**Calculated mean nearest-neighbour distance, density and electronic permittivity of crystals that contain bromine**

Calculations with r2SCAN+D3(BJ)-ATM in the unnamed code supplied the mean nearest-neighbour distance, density and electronic permittivity of the 7 crystals that contain bromine shown in the table. Mean atomic masses in the table follow from the formulas and are not outputs of the calculations.

```
crystal   structure  mean nearest-neighbour distance (Å)  mean atomic mass (u)  density (g/cm³)  electronic relative permittivity
K2BrClO6        R3m                               1.8382                  29.0            2.962                               2.6
KBrO3           R3m                               1.9063                  33.4            3.355                               2.8
C5Br4        P2_1/c                               1.6107                  42.2            3.250                               3.5
LaBr2Cl          Pm                               3.0254                  83.5            4.699                               4.0
Cs2SeBr6      Fm-3m                               2.8628                  91.6            4.389                               4.1
Au2BrCl      I4_1md                               2.3400                 127.3            7.969                               5.1
Au2IBr       I4_1md                               2.4662                 150.2            7.905                               5.1
```

The mean atomic mass and the electronic permittivity tend to rise together in this table.